The following table gives calculated values for 10 films with (100) faces. The density of states near the Fermi level and mean nearest-neighbour distance were computed with PBEsol, and all runs were performed with VASP.

\begin{tabular}{lrrrr}
\hline
crystal & crystal structure & film & DOS within 0.2 eV of the Fermi level (states/eV per atom) & mean nearest-neighbour distance (Å) \\
\hline
TiWO4(100) & I-4m2 & 3.9 Å & 0.50 & 1.86 \\
LaTiSi2(100) & Pmn2\_1 & 3.7 Å & 1.02 & 2.55 \\
HfNiSi2(100) & Pmn2\_1 & 5.7 Å & 0.60 & 2.43 \\
CrWP4(100) & – & 7 Å, W at the surface & 0.55 & 2.35 \\
Ba3SrLa(100) & – & 11 Å, La at the surface & 1.74 & 3.93 \\
RhRu5(100) & C2/m & 13.1 Å & 1.23 & 2.60 \\
Ti3Nb(100) & I4/mmm & 3.9 Å & 1.48 & 2.64 \\
TiMoSi2(100) & Imm2 & 4.6 Å & 0.64 & 2.51 \\
Si4C(100) & I-4m2 & 7.0 Å & 0.19 & 2.05 \\
Co4NiPt2(100) & C2/m & 4.2 Å & 1.33 & 2.37 \\
\hline
\end{tabular}

- The highest density of states near the Fermi level in the table belongs to Ba3SrLa(100) (1.74 states/eV per atom), the lowest to Si4C(100) (0.19 states/eV per atom).
- A higher density of states near the Fermi level is, for the most part, accompanied by a larger mean nearest-neighbour distance.
- Co4NiPt2(100) and LaTiSi2(100) form an exception: the higher density of states near the Fermi level belongs to Co4NiPt2(100) (1.33 states/eV per atom, compared with 1.02 states/eV per atom), whereas its mean nearest-neighbour distance (2.37 Å) is smaller than that of LaTiSi2(100) (2.55 Å).